For 11 crystals that contain lanthanum, we calculated the elastic constant C13, bulk modulus and mean nearest-neighbour distance with PET-OMat-S, using UPET. The results are collected in the table below.

| crystal | structure | C13 (GPa) | bulk modulus (GPa) | mean nearest-neighbour distance (Å) |
|---|---|---|---|---|
| KLaTeS | R3m | 17 | 29.46 | 3.1239 |
| LaZnAuBi2 | P3m1 | 28 | 41.07 | 2.8802 |
| LaZnAuSb2 | P3m1 | 34 | 50.11 | 2.8111 |
| LaAlGa | P-6m2 | 36 | 63.13 | 2.8088 |
| LaZn2AlAs | P4/nmm | 52 | 67.36 | 2.6966 |
| LaMnCoGe2 | I-4m2 | 72 | 93.25 | 2.5865 |
| LaZnPt2 | P4/mmm | 89 | 103.93 | 2.8582 |
| La2FeO4 | I4/mmm | 74 | 116.98 | 2.1474 |
| LaMg2Pd9 | R-3m | 79 | 118.15 | 2.7581 |
| La2CrAlO6 | R-3 | 99 | 173.10 | 2.0339 |
| La2AlCoO6 | P4/mmm | 106 | 177.22 | 2.0582 |

- On the whole, the elastic constant C13 rises with the bulk modulus.
- One departure concerns La2FeO4 and LaZnPt2. With 116.98 GPa, La2FeO4 has a higher bulk modulus than LaZnPt2 with 103.93 GPa, but its elastic constant C13 is lower: 74 GPa compared with 89 GPa.
- Looking at the bulk modulus, the largest value belongs to La2AlCoO6 (177.22 GPa) and the smallest to KLaTeS (29.46 GPa).